**Crystals of two elements compared by minimum direct gaps**

For 10 crystals of two elements, the minimum direct gaps below were calculated with PBE0 in PySCF 2.15.1. The geometries come from an earlier relaxation with another method, PBE. The formula alone fixes the mean atomic mass, so it is not a result of the calculations.

| crystal | structure | minimum direct gap (eV) | mean atomic mass (u) |
|---|---|---|---|
| InN | NiAs type | 0.58 | 64 |
| InSb | wurtzite | 0.62 | 118 |
| InBr | CsCl type | 2.36 | 97 |
| GaN | zinc blende | 3.37 | 42 |
| FeS2 | Pnnm | 3.45 | 40 |
| Li2Te | antifluorite | 4.46 | 47 |
| Li2Se | antifluorite | 4.99 | 31 |
| Li2S | antifluorite | 5.97 | 15 |
| LiBr | NiAs type | 6.75 | 43 |
| Li2O | antifluorite | 7.53 | 10 |

The minimum direct gap ranges from 0.58 eV for InN to 7.53 eV for Li2O. Where the mean atomic mass is higher, the minimum direct gap tends to be smaller. An exception: Li2Te has a higher mean atomic mass than GaN (47 u against 42 u), and still its minimum direct gap of 4.46 eV is larger than that of GaN, 3.37 eV.